Crystals of two elements: minimum direct gaps

This entry holds the minimum direct gaps of 7 crystals of two elements, as calculated with r2SCAN in GPAW. The structures used here come from earlier relaxations with PBEsol. The mean atomic masses were worked out from the formulas alone.

\begin{tabular}{lrr}
\hline
crystal & mean atomic mass (u) & minimum direct gap (eV) \\
\hline
CdSe (NiAs type) & 96 & 0.7 \\
RuSi (P2\_13) & 65 & 0.4 \\
Sn3N4 (P6\_3/m) & 59 & 0.6 \\
WO3 (ReO3 type) & 58 & 2.0 \\
SrCl2 (fluorite) & 53 & 6.0 \\
MgS2 (R-3m) & 29 & 1.5 \\
NaS (P-62m) & 28 & 2.1 \\
\hline
\end{tabular}

In most pairs of crystals, the one with the higher mean atomic mass has the smaller minimum direct gap. For CdSe and RuSi the order is different: CdSe has the higher mean atomic mass (96 u versus 65 u), while its minimum direct gap (0.7 eV) is larger than that of RuSi (0.4 eV). The largest minimum direct gap in the table belongs to SrCl2 (6.0 eV), the smallest to RuSi (0.4 eV).